### Films with (010) faces that contain tin: density of states near the Fermi level, work function and mean nearest-neighbour distance

The density of states near the Fermi level, work function and mean nearest-neighbour distance in this table came from PBEsol calculations run in VASP 6.6.1, one for each of the 17 films with (010) faces that contain tin.

| crystal | crystal structure | film | DOS within 0.2 eV of the Fermi level (states/eV per atom) | work function (eV) | mean nearest-neighbour distance (Å) |
|---|---|---|---|---|---|
| CaSn(010) | Cmcm | 5.7 Å | 0.4 | 2.55 | 3.10 |
| In5Sn(010) | C2/m | 3.4 Å | 0.6 | 4.10 | 3.01 |
| In2AuSn2(010) | Fmm2 | 9.7 Å | 0.4 | 4.16 | 2.99 |
| InAg2Sn(010) | – | 10 Å, In at the surface | 0.4 | 4.22 | 2.87 |
| Na6ZnSn2(010) | C2/m | 5.4 Å | 0.2 | 2.38 | 2.84 |
| AuPdSn8(010) | – | 12 Å, Sn at the surface | 0.5 | 4.09 | 2.77 |
| Y2AlSi2Sn(010) | C2/m | 6.2 Å | 0.5 | 3.76 | 2.74 |
| CuAg2Sn(010) | P2_1/m | 6.9 Å | 0.3 | 4.54 | 2.73 |
| CuAuSn8(010) | C222 | 5.8 Å | 0.4 | 3.81 | 2.72 |
| Hf2SiSn(010) | P2_1/m | 3.9 Å | 0.9 | 4.33 | 2.71 |
| InPtSn(010) | Pmmn | 4.5 Å | 0.5 | 4.43 | 2.70 |
| CuAuSn2(010) | Imm2 | 5.3 Å | 0.6 | 4.43 | 2.64 |
| Nb2SnS(010) | Imm2 | 5.3 Å | 1.0 | 4.28 | 2.57 |
| NiCu2Sn(010) | P2_1/m | 8.6 Å | 0.5 | 4.68 | 2.55 |
| Ni2CuSn(010) | Ama2 | 9.2 Å | 0.7 | 4.60 | 2.48 |
| Pt4Si2GeSn(010) | – | 12 Å, Sn at the surface | 0.4 | 4.52 | 2.43 |
| Si3Sn2C(010) | Imm2 | 5.9 Å | 0.7 | 4.68 | 2.20 |

We saw mean nearest-neighbour distance run against work function in the main, so that a larger work function usually went with a smaller mean nearest-neighbour distance. Take CuAg2Sn(010) and Nb2SnS(010). CuAg2Sn(010) had a larger work function (4.54 eV vs. 4.28 eV) but a larger mean nearest-neighbour distance (2.73 Å vs. 2.57 Å), which went against the trend.